For 7 crystals that contain aluminium, the band gaps were determined by calculation. The method was MS2 and the code was VASP. The geometries used here were obtained from earlier relaxations with PBEsol. The mean atomic mass requires no calculation, as it is fixed by the chemical formula.

\begin{tabular}{lrrr}
\hline
crystal & structure & mean atomic mass (u) & band gap (eV) \\
\hline
YAl5N6 & P2/m & 25.7 & 2.219 \\
NbAlO4 & P-4m2 & 30.6 & 2.429 \\
Al2GaInN4 & R3m & 36.8 & 1.123 \\
AlCuBrN & R3m & 46.1 & 0.000 \\
AlFeCo2 & Cmmm & 50.2 & 0.000 \\
AlGa3As3P & Pm & 61.5 & 1.485 \\
Al2In3As4N & R3m & 71.2 & 0.000 \\
\hline
\end{tabular}

A larger band gap is, for the most part, accompanied by a lower mean atomic mass. Comparing AlGa3As3P with AlCuBrN illustrates a departure from the trend. With a band gap of 1.485 eV against 0.000 eV, AlGa3As3P might be expected to follow the pattern, yet its mean atomic mass of 61.5 u is higher than the 46.1 u found for AlCuBrN.